Maximum atomic spin moment and density of crystals that contain antimony

The maximum atomic spin moment and density of 12 crystals that contain antimony were computed with PBE in VASP 6.6.1. The table collects the results. Mean atomic masses are taken from the formulas, not from the calculations.

| crystal | mean atomic mass (u) | max. spin moment of an atom (μB) | density (g/cm³) |
|---|---|---|---|
| GdY2SbC (P4/mmm) | 93.8 | 6.8 | 6.64 |
| SmSbTe (P4/nmm) | 133.2 | 5.3 | 7.30 |
| Li3Ni2SbO6 (C2/m) | 29.7 | 1.5 | 5.12 |
| HfFeCu6Sb4 (I4mm) | 91.9 | 2.7 | 8.60 |
| SmFe2Sb2 (I4/mmm) | 101.1 | 5.5 | 7.73 |
| CdFeCoSb2P6O24 (R3) | 29.7 | 4.1 | 3.76 |
| TbNiSb (half-Heusler) | 113.1 | 5.8 | 8.65 |
| V2AgSbO6 (R3) | 42.8 | 1.3 | 5.37 |
| Li4VSbO6 (C2) | 24.7 | 1.7 | 4.26 |
| Rb4FeSbCl12 (P4/mmm) | 52.5 | 3.9 | 2.80 |
| FeSb (P6/mmm) | 88.8 | 2.1 | 8.05 |
| Mn2FeCuSb2 (R3m) | 78.8 | 3.7 | 7.45 |

Crystals with a higher mean atomic mass mostly have a larger maximum atomic spin moment as well. For FeSb and CdFeCoSb2P6O24 the order is not as expected. FeSb has a higher mean atomic mass (88.8 u against 29.7 u) and a smaller maximum atomic spin moment (2.1 μB against 4.1 μB).

SmSbTe and GdY2SbC likewise depart from the trend. Of the two, SmSbTe has the higher mean atomic mass (133.2 u and 93.8 u). The maximum atomic spin moment of SmSbTe (5.3 μB) is nonetheless smaller than that of GdY2SbC (6.8 μB). The 4 crystals that contain oxygen have a mean maximum atomic spin moment of 2.1 μB. The others have a mean of 4.5 μB. Measured volumes are usually slightly smaller than those from PBE, so the calculated densities are slightly too low.